## Results of a calculation of gap between filled and empty levels and maximum atomic spin moment for point defects in crystals that contain oxygen

The following table gives calculated values of gap between filled and empty levels and maximum atomic spin moment for 7 point defects in crystals that contain oxygen. The calculations were carried out in GPAW 26.7.0 at the PBEsol+D3(BJ) level. Before these calculations, the crystal structures had been relaxed with PBEsol.

| crystal | crystal structure | defect | gap between filled and empty levels (eV) | max. spin moment of an atom (μB) |
|---|---|---|---|---|
| SiO2 | P1 | 6.25% N | 0.64 | 0.28 |
| CdSeO3 | Pnma | 25% Sb | 0.15 | 0.21 |
| LiAlO2 | R-3m | Pb-doped, −0.75% biaxial strain in the (0001) plane, cell of 28 atoms | 0.08 | 0.24 |
| ZnSnO3 | C2/m | 16.7% N | 0.05 | 0.28 |
| Al3GaO6 | R3 | Pb-doped, cell of 40 atoms | 0.00 | 0.24 |
| InGaZnO4 | R3m | In vacancy, cell of 27 atoms | 0.00 | 0.31 |
| AlCuO2 | R-3m | Cd-doped, cell of 28 atoms | 0.00 | 0.12 |

Sorting the crystals by maximum atomic spin moment does not bring their gap between filled and empty levels into any recognizable order.